Crystals that contain nitrogen, calculated minimum direct gaps

Values of minimum direct gaps for 9 crystals that contain nitrogen are given below. They were calculated with VASP 6.6.1 at the TASK level. The crystal structures were relaxed beforehand with HSE06. Mean atomic masses are given from the formula and are not calculation results.

```
crystal      structure  mean atomic mass (u)  minimum direct gap (eV)
Si3Sn3N8            Pm                 39.46                    2.847
Si2N2O          Cmc2_1                 20.04                    7.411
SiGe5N8             Pm                 35.95                    3.963
Si3Ge3N8            C2                 29.59                    4.517
Al3B3SbP2N3       P31m                 28.26                    1.369
Mg3BN3          P4/mmm                 17.96                    1.745
InBN2              R3m                 38.41                    1.639
SrNbNO2           P4mm                 45.31                    2.938
Si3Sn3N8            C2                 39.46                    2.661
```

The mean atomic mass does not follow the minimum direct gap in any clear way in these data. The largest minimum direct gap is found for Si2N2O, with 7.411 eV. The smallest is found for Al3B3SbP2N3, with 1.369 eV.